# Point defects in crystals that contain cobalt: change in volume per atom and distance to the site's neighbours

This table holds calculated values for 7 point defects in crystals that contain cobalt. It gives their change in volume per atom and distance to the site's neighbours. MACE-MPA-0 in MACE 0.3.16 was used.

| crystal | crystal structure | defect | change in volume (%) | mean distance to neighbours (Å) |
|---|---|---|---|---|
| CoNiSi4 | R-3m | 12.5% Al | 1.1 | 2.395 |
| CoP3 | Im-3 | 25% Zn | 5.7 | 2.468 |
| Co | fcc | 3.7% Mn | 0.6 | 2.520 |
| CoCu | P-3m1 | 8.33% Ag | 2.4 | 2.600 |
| Co4PdPt3 | Cmmm | 8.33% Ni | -1.0 | 2.602 |
| TiCo2Sn | Heusler | 6.25% Ni | 0.3 | 2.630 |
| Al2CoCu | P4/mmm | 12.5% Mn | 0.3 | 2.697 |

The largest value of the distance to the site's neighbours is 2.697 Å, for Al2CoCu with 12.5% Mn. The smallest is 2.395 Å, for CoNiSi4 with 12.5% Al. The distance to the site's neighbours and the change in volume per atom tend to move in opposite directions. A larger distance to the site's neighbours mostly goes with a smaller change in volume per atom. The tendency does not hold for Al2CoCu with 12.5% Mn and Co4PdPt3 with 8.33% Ni. The distance to the site's neighbours of Al2CoCu with 12.5% Mn is larger (2.697 Å, against 2.602 Å for Co4PdPt3 with 8.33% Ni). Its change in volume per atom is larger (0.3 %, against -1.0 %). Compare CoCu with 8.33% Ag (distance to the site's neighbours 2.600 Å) with Co4PdPt3 with 8.33% Ni (distance to the site's neighbours 2.602 Å). The distance to the site's neighbours is nearly the same. The change in volume per atom is not: 2.4 % against -1.0 %.